**Calculated minimum optical phonon frequency, maximum zone-centre phonon frequency without LO shift, mean nearest-neighbour distance and effective hole mass of crystals of three elements**

The table lists the minimum optical phonon frequency, maximum zone-centre phonon frequency without LO shift, mean nearest-neighbour distance and effective hole mass of 11 crystals of three elements. All values were calculated with PBE+D3(BJ) in the unnamed plane-wave code.

```
crystal   structure  min. optical phonon at Γ (cm⁻¹)  max. phonon at Γ, no LO shift (cm⁻¹)  mean nearest-neighbour distance (Å)  hole mass (mₑ)
CdHgCl4        C2/m                               33                                   217                                 2.66            1.28
LuYCl6           C2                               49                                   262                                 2.60            1.48
In2SeS        P-6m2                               19                                   272                                 2.60            0.17
AgSbCl4        P3m1                               18                                   318                                 2.63            1.23
Ga8Se5S3       P3m1                               14                                   335                                 2.42            0.29
Sn2SeS3        P3m1                               29                                   335                                 2.61            0.60
ZrPtS4         P2/m                             -120                                   341                                 2.45            0.53
Ga3SeS2        C2/m                               62                                   353                                 2.37            0.33
WMoS4         P-6m2                               33                                   467                                 2.40            0.68
YGaN2         P-4m2                              160                                   599                                 2.07            1.45
SnSb2O6          R3                               99                                   682                                 2.05            2.46
```

The smallest mean nearest-neighbour distance belongs to SnSb2O6 (2.05 Å). The largest belongs to CdHgCl4 (2.66 Å). In most cases, a larger mean nearest-neighbour distance comes with a lower maximum zone-centre phonon frequency without LO shift. An exception is AgSbCl4. Its mean nearest-neighbour distance of 2.63 Å is larger than the 2.60 Å of LuYCl6. Its maximum zone-centre phonon frequency without LO shift of 318 cm⁻¹ is higher than the 262 cm⁻¹ of LuYCl6. Imaginary phonon frequencies appear in the table with a minus sign. Their presence means this form of the structure is not stable.